For 15 crystals of two elements, the table gives the minimum direct gap, density and volume per atom. These values come from calculations with LAK, carried out in VASP. The mean atomic mass comes straight from the formula and is not an outcome of the calculations.

```
crystal,minimum direct gap (eV),density (g/cm³),mean atomic mass (u),volume per atom (Å³)
Si3N4 (P6_3/m),5.59,3.19,20.0,10.44
Al2O3 (R3m),5.34,3.72,20.4,9.11
CsCl (rock salt),5.30,3.31,84.2,42.21
ZrO2 (Pca2_1),4.62,5.81,41.1,11.75
MgH2 (Pa-3),4.15,1.59,8.8,9.15
GeC (wurtzite),3.45,5.67,42.3,12.40
MgS2 (Pa-3),3.33,2.55,29.5,19.16
NaO (P-62m),2.99,2.71,19.5,11.95
ZnS (rock salt),2.95,4.82,48.7,16.79
Au2S (Pn-3m),2.43,9.22,142.0,25.58
SnO2 (fluorite),2.39,7.53,50.2,11.07
ZnSe (wurtzite),2.17,5.03,72.2,23.81
Sn3N4 (Fd-3m),1.14,7.30,58.9,13.39
SiGe2 (I4_1/amd),1.04,4.21,57.8,22.80
RuAs2 (Pnnm),1.03,7.93,83.6,17.52
```

As a rule, though not a strict one, the crystals with a higher density are also those with a higher mean atomic mass. ZrO2 does not fit this tendency: its density is higher than that of CsCl (5.81 g/cm³ against 3.31 g/cm³), yet its mean atomic mass is lower (41.1 u against 84.2 u). In CsCl the atoms are heavier than in ZrO2, yet CsCl is the less dense of the two. The larger volume per atom, 42.21 Å³ against 11.75 Å³, explains this fully, because density is the mean atomic mass over the volume per atom. Of all the crystals listed, Au2S has the highest density (9.22 g/cm³) and MgH2 the lowest (1.59 g/cm³).